## Densities for crystals of space group P4/mmm

Here are densities for 12 crystals of space group P4/mmm. The calculations used PBE and were carried out in the unnamed code. The mean atomic mass is not a result of the calculations. It follows from the formula.

| crystal | density (g/cm³) | mean atomic mass (u) |
|---|---|---|
| MoH6 | 3.78 | 14.57 |
| ZnH2 | 4.14 | 22.47 |
| CrAlBN2 | 2.56 | 23.56 |
| LiGaO | 3.19 | 30.89 |
| Nb2Si2O | 4.44 | 51.60 |
| K4PbS3 | 2.66 | 57.47 |
| BaMoC2 | 4.47 | 64.33 |
| As | 6.00 | 74.92 |
| NaNb3 | 6.69 | 75.43 |
| Ge5Sn | 6.48 | 80.31 |
| ZrMoSe4 | 5.56 | 83.84 |
| Te | 6.46 | 127.60 |

The density ranges from 2.56 g/cm³ for CrAlBN2 to 6.69 g/cm³ for NaNb3. The mean atomic masses mostly follow the densities. A crystal with a higher density usually has a higher mean atomic mass. ZnH2 and K4PbS3 run against this tendency. The density of ZnH2 is higher, at 4.14 g/cm³ against 2.66 g/cm³. Yet its mean atomic mass is lower, at 22.47 u against 57.47 u. The volume per atom is 35.88 Å³ for K4PbS3 and 9.02 Å³ for ZnH2. This difference outweighs the heavier atoms of K4PbS3. That is why K4PbS3 is less dense than ZnH2. Compare Ge5Sn with Te. Their densities nearly match, at 6.48 g/cm³ and 6.46 g/cm³. Their mean atomic masses do not, at 80.31 u and 127.60 u.